Using FLEUR MaX-R8.1 with PBEsol, I calculated the band gaps of 6 crystals that contain oxygen, as listed below. The structures were not relaxed in these runs, as that had already been done with PBE. I took the mean atomic mass directly from the formula, as it did not come out of the calculations.

| crystal | mean atomic mass (u) | band gap (eV) |
|---|---|---|
| WO3 (ReO3 type) | 58 | 0.551 |
| HfCd4SnO8 (P2/m) | 62 | 0.776 |
| TiSiO4 (Cmmm) | 23 | 1.026 |
| Ti3GeO8 (Cmmm) | 29 | 1.419 |
| Y2O3 (P6/mmm) | 45 | 1.784 |
| Al2O3 (R-3) | 20 | 5.553 |

Al2O3 had the largest band gap in the table (5.553 eV), and WO3 had the smallest band gap (0.551 eV). There was a general tendency for a larger band gap to go with a lower mean atomic mass. One exception was Y2O3: its band gap was larger than that of TiSiO4 (1.784 eV against 1.026 eV), yet its mean atomic mass was higher (45 u against 23 u).